# Calculated maximum zone-centre phonon frequency without LO shift and density across crystals of space group Amm2

The maximum zone-centre phonon frequency without LO shift and density of 7 crystals of space group Amm2 fill the table below. None of these numbers is measured. MACE computes them all with MACE-MPA-0.

```json
[
  {"crystal": "NiPt5SiGe3", "max. phonon at Γ, no LO shift (cm⁻¹)": 350.0, "density (g/cm³)": 13.57},
  {"crystal": "ZrNbW2N2", "max. phonon at Γ, no LO shift (cm⁻¹)": 458.0, "density (g/cm³)": 11.70},
  {"crystal": "TaVN2", "max. phonon at Γ, no LO shift (cm⁻¹)": 511.3, "density (g/cm³)": 10.89},
  {"crystal": "ScNb2VB4", "max. phonon at Γ, no LO shift (cm⁻¹)": 735.5, "density (g/cm³)": 6.09},
  {"crystal": "TaNbN2", "max. phonon at Γ, no LO shift (cm⁻¹)": 630.5, "density (g/cm³)": 11.49},
  {"crystal": "KLaHf2O6", "max. phonon at Γ, no LO shift (cm⁻¹)": 762.8, "density (g/cm³)": 7.43},
  {"crystal": "Ca8Bi3SbO2", "max. phonon at Γ, no LO shift (cm⁻¹)": 324.4, "density (g/cm³)": 4.81}
]
```

The maximum zone-centre phonon frequency without LO shift ranges from 324.4 cm⁻¹ for Ca8Bi3SbO2 up to 762.8 cm⁻¹ for KLaHf2O6. This set of crystals reveals no clear connection between the density and the maximum zone-centre phonon frequency without LO shift.